Crystals of space group C222 that contain silicon compared by lattice parameter b, mean nearest-neighbour distance, lattice parameter c and formation energy

This table covers 7 crystals of space group C222 that contain silicon. The lattice parameter b, mean nearest-neighbour distance, lattice parameter c and formation energy shown for each were calculated with PBE, with the unnamed code as the code. Calculations of this kind do not show whether all of these crystals can be made, and some of them exist only on paper.

<table>
<tr><th>crystal</th><th>b (Å)</th><th>mean nearest-neighbour distance (Å)</th><th>c (Å)</th><th>formation energy (eV/atom)</th></tr>
<tr><td>Zr2Ni2PtRuSi4</td><td>10.0827</td><td>2.45</td><td>5.4333</td><td>-0.825</td></tr>
<tr><td>Zr2Ni2IrRuSi4</td><td>10.0757</td><td>2.45</td><td>5.4040</td><td>-0.822</td></tr>
<tr><td>ZrHfSi2O8</td><td>9.9037</td><td>1.84</td><td>5.3069</td><td>-2.838</td></tr>
<tr><td>Zr2CoNi2RuSi4</td><td>9.8656</td><td>2.40</td><td>5.3667</td><td>-0.795</td></tr>
<tr><td>Ta2NbSi2Ge4</td><td>8.5570</td><td>2.63</td><td>6.7377</td><td>-0.326</td></tr>
<tr><td>TiMo2Si6</td><td>8.0964</td><td>2.53</td><td>6.4922</td><td>-0.504</td></tr>
<tr><td>Cr2MoSi6</td><td>7.7553</td><td>2.48</td><td>6.4417</td><td>-0.373</td></tr>
</table>

The lattice parameter c and the mean nearest-neighbour distance mostly move together here. A crystal with a larger lattice parameter c usually also has a larger mean nearest-neighbour distance. If we take only the 4 crystals that contain zirconium, the mean lattice parameter c is 5.3777 Å. For the rest it is 6.5572 Å. Of all the crystals listed, Ta2NbSi2Ge4 has the largest lattice parameter c at 6.7377 Å, while ZrHfSi2O8 has the smallest at 5.3069 Å.